Below are 6 crystals that contain arsenic. We calculated their formation energy and density with LDA, using ABINIT 10.8.3.

| crystal | formation energy (eV/atom) | density (g/cm³) |
|---|---|---|
| Ga4SbAs3 (I-42m) | −0.2588 | 5.57 |
| Al4SbAs3 (I-42m) | −0.3787 | 3.99 |
| Ga2InAs2N (P3m1) | −0.0541 | 5.88 |
| In4SbAs3 (I-42m) | −0.1658 | 5.81 |
| Ga2SbAs (P-4m2) | −0.1927 | 5.64 |
| NaLi2As (Heusler) | −0.6502 | 3.02 |

If you sort the crystals by formation energy, you get exactly the same order as by density. There is no exception. Of all crystals in the table, Ga2InAs2N has the highest density (5.88 g/cm³). NaLi2As has the lowest density (3.02 g/cm³).